### Calculated surface energy and work function of films that contain phosphorus

The table lists the surface energy and work function of 14 films that contain phosphorus, calculated with PBE in Quantum ESPRESSO.

| crystal | crystal structure | film | surface energy (J/m²) | work function (eV) |
|---|---|---|---|---|
| InP(10-10) | NiAs type | 6.7 Å | 0.5 | 5.3 |
| Ni3P2Cl2(010) | C2/m | 4.7 Å | 0.4 | 4.9 |
| Ga2SbP(11-20) | R-3m | 3.7 Å | 0.4 | 4.8 |
| MoP(11-20) | WC type | 6.5 Å | 2.3 | 4.6 |
| ZrCoP2(100) | P4/nmm | 7.2 Å | 1.6 | 4.5 |
| Sn4P3(10-11) | R-3m | 10.4 Å | 0.5 | 4.5 |
| GaP(0001) | R-3m | 12.9 Å | 1.4 | 4.4 |
| CoWP(001) | Pnma | 6.7 Å | 2.5 | 4.3 |
| In6Sb5P(10-10) | P-3m1 | 3.7 Å | 0.3 | 4.3 |
| NbP(110) | I4_1md | 3.5 Å | 2.1 | 4.3 |
| AlIn2SbP2(100) | I4mm | 5.6 Å | 0.4 | 4.2 |
| LaB5P(110) | P4mm | 5.9 Å | 1.9 | 4.1 |
| LuScP2(110) | P4/mmm | 8.2 Å | 0.8 | 4.0 |
| CaAg2P2(100) | I4/mmm | 6.3 Å | 0.8 | 3.9 |

InP(10-10) has the largest work function (5.3 eV) and CaAg2P2(100) the smallest work function (3.9 eV). The table shows no clear relation between work function and surface energy.